# Results for crystals of two elements: elastic constant C13 and band gap

The table below lists elastic constant C13 and band gap for 10 crystals of two elements. All values were calculated at the PBE+D3 level with GPAW 26.7.0.

\begin{tabular}{lrr}
\hline
crystal & C13 (GPa) & band gap (eV) \\
\hline
GaSb (wurtzite) & 21.28 & 0.00 \\
InSb (wurtzite) & 22.43 & 0.00 \\
AlSb (wurtzite) & 25.17 & 1.00 \\
ZnTe (wurtzite) & 26.22 & 1.31 \\
CdTe (wurtzite) & 27.08 & 0.77 \\
GaAs (wurtzite) & 28.06 & 0.29 \\
AlAs (wurtzite) & 33.65 & 1.74 \\
CdSe (wurtzite) & 37.05 & 0.64 \\
ZnS (wurtzite) & 46.09 & 2.23 \\
SiC (P6\_3mc) & 56.26 & 2.02 \\
\hline
\end{tabular}

Crystals with a larger band gap tend to have a higher elastic constant C13 as well, though not in every case. AlSb and GaAs do not follow this tendency. AlSb has the larger band gap (1.00 eV against 0.29 eV), but its elastic constant C13 (25.17 GPa) is lower than that of GaAs (28.06 GPa). Of the crystals listed, SiC has the highest elastic constant C13, at 56.26 GPa, and GaSb the lowest, at 21.28 GPa.